### Crystals that contain nitrogen: minimum direct gap and effective electron mass

We calculated the minimum direct gap and effective electron mass of 19 crystals that contain nitrogen. The method was optB88-vdW, and the program was CP2K 2026.2. The atomic positions and cell shapes were taken from a prior PBEsol relaxation. The mean atomic mass in the table comes from the formula alone. No calculation was needed for it.

```json
[
  {"crystal": "Si3N4 (P6_3/m)", "mean atomic mass (u)": 20.0, "minimum direct gap (eV)": 4.585, "electron mass (mₑ)": 0.500},
  {"crystal": "YScGa2N4 (R3m)", "mean atomic mass (u)": 41.2, "minimum direct gap (eV)": 1.092, "electron mass (mₑ)": 0.317},
  {"crystal": "Sc5InN6 (P2/m)", "mean atomic mass (u)": 35.3, "minimum direct gap (eV)": 0.549, "electron mass (mₑ)": 0.278},
  {"crystal": "MgMoN2 (P6_3/mmc)", "mean atomic mass (u)": 37.1, "minimum direct gap (eV)": 1.714, "electron mass (mₑ)": 0.609},
  {"crystal": "YSc3InN5 (Imm2)", "mean atomic mass (u)": 40.9, "minimum direct gap (eV)": 0.734, "electron mass (mₑ)": 0.311},
  {"crystal": "Sn3N4 (P31c)", "mean atomic mass (u)": 58.9, "minimum direct gap (eV)": 0.571, "electron mass (mₑ)": 0.119},
  {"crystal": "Sc2AlIn2N5 (Imm2)", "mean atomic mass (u)": 41.7, "minimum direct gap (eV)": 1.539, "electron mass (mₑ)": 0.389},
  {"crystal": "Na6I3N (Fm-3m)", "mean atomic mass (u)": 53.3, "minimum direct gap (eV)": 0.761, "electron mass (mₑ)": 0.210},
  {"crystal": "YIn2N3 (P-3m1)", "mean atomic mass (u)": 60.1, "minimum direct gap (eV)": 1.012, "electron mass (mₑ)": 0.135},
  {"crystal": "B3PN2 (I-4m2)", "mean atomic mass (u)": 15.2, "minimum direct gap (eV)": 1.853, "electron mass (mₑ)": 0.432},
  {"crystal": "Sc3Al2BN6 (Cm)", "mean atomic mass (u)": 23.6, "minimum direct gap (eV)": 2.518, "electron mass (mₑ)": 0.875},
  {"crystal": "YAlGa2N4 (R3m)", "mean atomic mass (u)": 38.9, "minimum direct gap (eV)": 1.399, "electron mass (mₑ)": 0.327},
  {"crystal": "Al2GaInBN5 (R3m)", "mean atomic mass (u)": 31.9, "minimum direct gap (eV)": 1.140, "electron mass (mₑ)": 0.290},
  {"crystal": "Al2In3BN6 (Cm)", "mean atomic mass (u)": 41.1, "minimum direct gap (eV)": 1.024, "electron mass (mₑ)": 0.181},
  {"crystal": "YSc2InN4 (R-3m)", "mean atomic mass (u)": 43.7, "minimum direct gap (eV)": 1.592, "electron mass (mₑ)": 0.400},
  {"crystal": "ScInN2 (P-4m2)", "mean atomic mass (u)": 46.9, "minimum direct gap (eV)": 1.982, "electron mass (mₑ)": 0.273},
  {"crystal": "YGa2InN4 (R3m)", "mean atomic mass (u)": 49.9, "minimum direct gap (eV)": 1.307, "electron mass (mₑ)": 0.254},
  {"crystal": "Sc2AlN3 (I4/mmm)", "mean atomic mass (u)": 26.5, "minimum direct gap (eV)": 0.423, "electron mass (mₑ)": 0.217},
  {"crystal": "Al5InN6 (P31m)", "mean atomic mass (u)": 27.8, "minimum direct gap (eV)": 3.194, "electron mass (mₑ)": 0.301}
]
```

The effective electron mass of Sc3Al2BN6 is the largest in this set, at 0.875 mₑ. At the other end, Sn3N4 has an effective electron mass of 0.119 mₑ. There is a tendency for effective electron mass and minimum direct gap to move in the same direction. Crystals with a larger effective electron mass mostly show a larger minimum direct gap. YScGa2N4 and ScInN2 run against this trend. YScGa2N4 has the larger effective electron mass (0.317 mₑ against 0.273 mₑ). Yet its minimum direct gap is smaller, at 1.092 eV against 1.982 eV.